The table lists the volume per atom and density of 13 crystals of space group P4/nmm, calculated with PET-MAD-S 1.6+D3(BJ) in UPET 0.3.1. No calculation enters the mean atomic mass, which follows from the formula.

```
crystal	volume per atom (Å³)	density (g/cm³)	mean atomic mass (u)
Li6SbAs	15.211	3.252	30
LiBeAs	13.899	3.619	30
CaClF	16.841	3.107	32
CaSnF4	14.499	4.481	39
SrClF	19.563	4.020	47
BaSnF4	16.794	5.472	55
BaClF	23.117	4.592	64
BaO	19.820	6.423	77
HfSiS	16.306	8.101	80
SnPbO2	19.359	7.675	89
CuI	25.874	6.111	95
Bi2S2O	21.645	7.642	100
BiBrO	20.784	8.120	102
```

Density and mean atomic mass mostly rise together here. HfSiS runs against this: its density is higher than that of CuI (8.101 g/cm³ against 6.111 g/cm³), but its mean atomic mass is lower (80 u against 95 u). Why CuI is less dense than HfSiS: its volume per atom is 25.874 Å³, against 16.306 Å³. This more than offsets its heavier atoms, as density equals mean atomic mass divided by volume per atom.